## Computed minimum direct gaps of crystals that contain oxygen

LDA (VWN) calculations in FLEUR MaX-R8.1 supplied the minimum direct gaps of the 12 crystals that contain oxygen in the following table. No relaxation was performed at this stage. The structures had already been relaxed with PBEsol. Mean atomic masses were obtained from the formulae rather than computed.

| crystal | structure | minimum direct gap (eV) | mean atomic mass (u) |
|---|---|---|---|
| Ba4NaBi3O | I4/mcm | 0.652 | 135.0 |
| Sr2PtTeO6 | I4/m | 0.294 | 59.4 |
| SrZrSeO2 | P4/mmm | 2.182 | 58.0 |
| LuNbO4 | P-4m2 | 1.994 | 55.3 |
| LiLuO2 | R-3m | 4.458 | 53.5 |
| Sr2ZnMoO6 | I4/m | 2.453 | 43.3 |
| SiSn3O8 | C2/m | 1.327 | 42.7 |
| LuYAl2O6 | P4/mmm | 3.527 | 41.4 |
| Sr2ZrTiO6 | P4/mmm | 2.422 | 41.0 |
| ZrGeO4 | I-4m2 | 3.301 | 38.0 |
| Mg2CdO3 | Immm | 2.495 | 34.8 |
| SiO2 | I4_1/amd | 6.899 | 20.0 |

No crystal in the table exceeds SiO2 in minimum direct gap (6.899 eV), and none falls below Sr2PtTeO6 (0.294 eV). Sorting the table by mean atomic mass shows the minimum direct gap decreasing for the most part. The tendency fails for LiLuO2 relative to Sr2ZrTiO6: the mean atomic mass is higher for LiLuO2 (53.5 u, as against 41.0 u), whereas the minimum direct gap is larger (4.458 eV, as against 2.422 eV). A further exception is SrZrSeO2: its mean atomic mass of 58.0 u is higher than the 42.7 u of SiSn3O8, yet its minimum direct gap of 2.182 eV is larger than the 1.327 eV of SiSn3O8.